Calculations with r2SCAN in VASP 6.6.1 give the density, effective hole mass and mean nearest-neighbour distance for the 16 crystals that contain germanium in the table below.

```
crystal,density (g/cm³),hole mass (mₑ),mean nearest-neighbour distance (Å)
GePb3Te4 (R3m),7.32,0.55,2.99
GeSn3O8 (Immm),6.73,1.40,1.96
GeNi2O4 (spinel),6.06,1.52,1.86
Ge2TeSe (Cm),5.65,0.28,2.67
Si3Ge5Sn2C10 (C2),5.48,0.41,1.96
SiGeO4 (I4_1md),5.32,1.26,1.79
HfSi4GeN8 (Pm),4.82,1.30,1.76
Ag2GeS3 (Cmc2_1),4.77,0.97,2.31
ZrTiGe2O6 (I4mm),4.71,0.68,1.95
Ge2N2O (Cmc2_1),4.54,1.40,1.79
RbGeBr3 (cubic perovskite),4.00,0.05,2.97
CsGeBrCl2 (Cm),3.52,0.22,2.70
Ca6GeO8 (Fm-3m),3.50,1.48,2.18
Sc2GeS4 (I-4m2),3.35,0.19,2.56
Mg2GeSnP4 (I-4),3.22,0.34,2.41
Si2GeSnO8 (P3),2.86,2.56,1.68
```

In most of the table, the mean nearest-neighbour distance falls as the effective hole mass rises, so that a larger effective hole mass tends to come with a smaller mean nearest-neighbour distance. One exception: GePb3Te4 has a larger effective hole mass than Sc2GeS4 (0.55 mₑ against 0.19 mₑ), while its mean nearest-neighbour distance is larger (2.99 Å against 2.56 Å). The effective hole mass is largest for Si2GeSnO8, at 2.56 mₑ, and smallest for RbGeBr3, at 0.05 mₑ. Splitting the table in two, we find a mean effective hole mass of 1.47 mₑ for the 7 crystals that contain oxygen and of 0.48 mₑ for the rest.